**Table of calculated substitution energy, change in volume per atom and density of states near the Fermi level for hafnium-doped crystals that contain molybdenum**

For 10 hafnium-doped crystals that contain molybdenum, the substitution energy, change in volume per atom and density of states near the Fermi level were calculated with PBEsol. The calculations were performed with the unnamed code, and the results are collected in the table.

| crystal | crystal structure | defect | substitution energy (eV) | change in volume (%) | DOS within 0.4 eV of the Fermi level (states/eV per atom) |
|---|---|---|---|---|---|
| MoP | WC type | Hf-doped, cell of 36 atoms | −0.61 | 1.16 | 0.4 |
| WMo2 | CdI2 type | Hf-doped, cell of 27 atoms | −0.34 | 0.90 | 0.5 |
| W4Mo | Fmmm | Hf-doped, cell of 35 atoms | −0.19 | 0.65 | 0.5 |
| ZrMo2 | I4_1/amd | Hf-doped, −0.8% biaxial strain in the (001) plane, cell of 24 atoms | −0.09 | −0.14 | 0.6 |
| TiTa4Mo5 | P4/mmm | Hf-doped, cell of 40 atoms | 0.21 | 0.69 | 0.9 |
| TiNb2Mo4 | Fmm2 | Hf-doped, cell of 28 atoms | 0.34 | 0.69 | 0.8 |
| TiNb2Mo3 | P4/mmm | Hf-doped, cell of 24 atoms | 0.38 | 0.62 | 1.1 |
| Ta2NbWMo2 | Cmm2 | Hf-doped, cell of 24 atoms | 0.49 | 0.60 | 0.7 |
| Ta5W4Mo | P4/mmm | Hf-doped, cell of 40 atoms | 0.57 | 0.36 | 0.8 |
| V5Mo | P-3m1 | Hf-doped, cell of 36 atoms | 0.95 | 1.70 | 1.4 |

The highest density of states near the Fermi level in the table is found for Hf-doped V5Mo, at 1.4 states/eV per atom, and the lowest for Hf-doped MoP, at 0.4 states/eV per atom. The substitution energies and densities of states near the Fermi level in the table are broadly correlated: crystals with a higher substitution energy mostly show a higher density of states near the Fermi level. One deviation from the trend is found when Hf-doped Ta2NbWMo2 is compared with Hf-doped TiTa4Mo5: with a higher substitution energy (0.49 eV against 0.21 eV), Hf-doped Ta2NbWMo2 nevertheless has a density of states near the Fermi level that is lower (0.7 states/eV per atom against 0.9 states/eV per atom).

All defects were treated as neutral. Their energies are given for exchange of atoms with the pure elements.